## Longitudinal speed of sound, Debye temperature and Poisson's ratio of crystals that contain sulfur

Below you find the longitudinal speed of sound, Debye temperature and Poisson's ratio of 10 crystals that contain sulfur. None of these values were measured. They were calculated with rVV10 in the unnamed code.

```
crystal             longitudinal speed of sound (km/s)  elastic Debye temperature (K)  Poisson's ratio
Hg3Sb2S2Cl8 (C2/m)                               2.905                         160.26           0.3371
Cu2C2SN2O (Pm)                                   2.776                         177.26           0.3490
ZnPbS2 (P6_3mc)                                  3.451                         194.05           0.3415
Sb4Te4SeS (P2/m)                                 3.289                         196.41           0.2587
PdSeS (P2_1/c)                                   3.541                         227.33           0.2995
Zn2HgS3 (P1)                                     3.701                         240.14           0.3001
Ge2SeS (Pm)                                      3.888                         255.69           0.2614
PdS2 (Pbca)                                      4.069                         271.20           0.2909
GeS (R3m)                                        4.304                         292.45           0.2536
GeS (rock salt)                                  5.434                         395.84           0.2035
```

Let us start with the Poisson's ratio. Cu2C2SN2O has the highest Poisson's ratio in the table, at 0.3490. GeS (rock salt) has the lowest, at 0.2035. There is a tendency in the table. Crystals with a higher Debye temperature generally show a lower Poisson's ratio. It holds for most crystals, but not necessarily for all. Not every crystal follows this trend. Compare Zn2HgS3 with Sb4Te4SeS. Zn2HgS3 has the higher Debye temperature of the two, 240.14 K against 196.41 K. Yet its Poisson's ratio is higher, 0.3001 against 0.2587. Take the 3 crystals that contain germanium. Their Poisson's ratio averages 0.2395. The other crystals average 0.3110.